I have now computed band gap and effective electron mass for 6 crystals that contain antimony with PBE, running FLEUR MaX-R8.1, and the results are collected in the following table. The starting point was a set of structures relaxed earlier with r2SCAN. I list the mean atomic mass for reference. It comes from the chemical formula, not from the calculations.

| crystal | structure | mean atomic mass (u) | band gap (eV) | electron mass (mₑ) |
|---|---|---|---|---|
| K3Sb | Fm-3m | 60 | 0.798 | 0.118 |
| Li6BiSb | R-3m | 47 | 0.505 | 0.342 |
| Li3Sb | P6_3/mmc | 36 | 0.494 | 0.284 |
| Na3Sb | P6_3/mmc | 48 | 0.445 | 0.068 |
| K3Sb | P6_3/mmc | 60 | 0.436 | 0.113 |
| AlIn2SbP2 | I-4m2 | 73 | 0.403 | 0.059 |

Among these results, AlIn2SbP2 has the smallest band gap (0.403 eV) and K3Sb (Fm-3m) the largest band gap (0.798 eV). I see a general tendency for a larger effective electron mass to go with a larger band gap. The trend does not hold for Li6BiSb and K3Sb (Fm-3m). Although the effective electron mass of Li6BiSb is larger (0.342 mₑ compared with 0.118 mₑ), its band gap of 0.505 eV is smaller than the 0.798 eV of K3Sb (Fm-3m). Down the group, the band gap goes down at every step: Li3Sb 0.494 eV, Na3Sb 0.445 eV, K3Sb (P6_3/mmc) 0.436 eV.

The band gaps here come from PBE, which usually gives values smaller than measured ones.